The table lists the lattice parameter c and density of 8 crystals with the wurtzite structure that contain nitrogen, calculated with r2SCAN+SOC in the unnamed plane-wave code.

| crystal | c (Å) | density (g/cm³) |
|---|---|---|
| WN | 6.43 | 14.074 |
| TaN | 6.08 | 12.517 |
| AcN | 6.31 | 8.057 |
| InN | 5.72 | 6.864 |
| GaN | 5.18 | 6.114 |
| LaN | 5.86 | 5.795 |
| BN | 4.21 | 3.495 |
| AlN | 4.98 | 3.271 |

Of all entries, the highest density belongs to WN (14.074 g/cm³) and the lowest density to AlN (3.271 g/cm³). Crystals with a higher density generally have a larger lattice parameter c as well. One departure from the trend concerns TaN and AcN. The density is 12.517 g/cm³ for TaN and 8.057 g/cm³ for AcN, while the lattice parameter c is 6.08 Å and 6.31 Å respectively, so the lattice parameter c of TaN is smaller. Replacing one element by the heavier members of its group does not change the density in a single direction: BN 3.495 g/cm³, AlN 3.271 g/cm³, GaN 6.114 g/cm³, InN 6.864 g/cm³.